This exercise uses 9 sheets that contain germanium. Their ionisation energy and mean nearest-neighbour distance come from calculations with PBE in GPAW 26.7.0.

| crystal | ionisation energy (eV) | mean nearest-neighbour distance (Å) |
|---|---|---|
| InGeBiSe4 | 5.664 | 2.7399 |
| Ge6Te5S | 4.314 | 2.6411 |
| Ge2TeSe | 4.341 | 2.6103 |
| GeAs | 5.226 | 2.4800 |
| Ge4SeS3 | 4.799 | 2.4395 |
| TaVGeS6 | 5.741 | 2.4090 |
| GeP | 5.676 | 2.3685 |
| Si2GeP3 | 5.790 | 2.2995 |
| GeF4 | 10.644 | 1.8041 |

As a rule, the ionisation energy is lower in the crystals whose mean nearest-neighbour distance is larger. The rule is not strict. The trend has exceptions. One is InGeBiSe4. Its mean nearest-neighbour distance is 2.7399 Å, above the 2.6103 Å of Ge2TeSe. But its ionisation energy, 5.664 eV, is higher than the 4.341 eV of Ge2TeSe. Of all the crystals, InGeBiSe4 has the largest mean nearest-neighbour distance. It is 2.7399 Å. At the other end stands GeF4, with 1.8041 Å.